The longitudinal speed of sound and elastic constant C13 given here for 16 crystals that contain selenium are computed values. They come from PET-OMAD-S calculations carried out with UPET.

```
crystal,longitudinal speed of sound (km/s),C13 (GPa)
AlPSe4 (I-4),2.9,20.9
NaBiSe2 (R-3m),3.2,23.5
Mg3Te2Se (P3m1),3.8,25.6
Ge4TeSe3 (R3m),3.5,27.8
Zn4Te2SeS (R3m),4.1,32.3
Hg5Te2Se2S (R3m),2.8,32.3
Zn4Te2SeS (P3m1),4.1,32.7
Zn3CdSe4 (P3m1),4.0,36.3
Zn3Be3Se5S (P3m1),5.1,37.3
Mg3Cd2Se2S3 (R3m),4.4,37.6
Cd2TeSe (I-42d),3.3,40.3
TlAgSe2 (I-42d),3.1,42.8
Hg4Se3S (P-4m2),3.0,47.0
GaAgSe2 (I-42d),3.7,48.9
Cd2SeS (P-4m2),3.8,49.1
Ni3Pb2Se2 (R-3m),3.1,49.5
```

No clear trend links the elastic constant C13 to the longitudinal speed of sound here. The longitudinal speed of sound of Zn3Be3Se5S is the highest in this set, at 5.1 km/s. At the other end, Hg5Te2Se2S has a longitudinal speed of sound of 2.8 km/s.